## Minimum direct gaps computed for crystals of three elements

Calculated minimum direct gaps of 14 crystals of three elements (rSCAN, VASP). All calculations used structures relaxed earlier with r2SCAN+rVV10. The formula alone gives the mean atomic mass. It is not a calculated result.

| crystal | minimum direct gap (eV) | mean atomic mass (u) |
|---|---|---|
| AlBN2 (Aem2) | 3.886 | 16.5 |
| AlBN2 (P-3m1) | 2.602 | 16.5 |
| AlBN2 (P-6m2) | 2.868 | 16.5 |
| GaBN2 (Aem2) | 3.731 | 27.1 |
| GaBN2 (P-6m2) | 2.058 | 27.1 |
| GaBP2 (P-6m2) | 0.877 | 35.6 |
| GaBAs2 (P-6m2) | 0.774 | 57.6 |
| Ge2Sb2Se5 (P-3m1) | 0.352 | 87.1 |
| Ge2Bi2Se5 (P-3m1) | 0.628 | 106.5 |
| Mo4Te7Se (P3m1) | 0.564 | 113.0 |
| PbPTe3 (R-3) | 1.226 | 124.2 |
| SnSb2Te4 (R-3m) | 0.378 | 124.7 |
| W4Te7Se (P3m1) | 0.607 | 142.3 |
| SnPbTe2 (Amm2) | 0.969 | 145.3 |

AlBN2 (Aem2) has the largest minimum direct gap (3.886 eV), Ge2Sb2Se5 the smallest minimum direct gap (0.352 eV). Crystals with a higher mean atomic mass mostly have a smaller minimum direct gap. The trend does not hold for SnPbTe2 and Ge2Sb2Se5. SnPbTe2 has the higher mean atomic mass, 145.3 u against 87.1 u, but its minimum direct gap is larger, 0.969 eV against 0.352 eV. PbPTe3 and GaBAs2 also depart from the tendency: the mean atomic mass of PbPTe3 is higher (124.2 u against 57.6 u), but its minimum direct gap is larger (1.226 eV against 0.774 eV).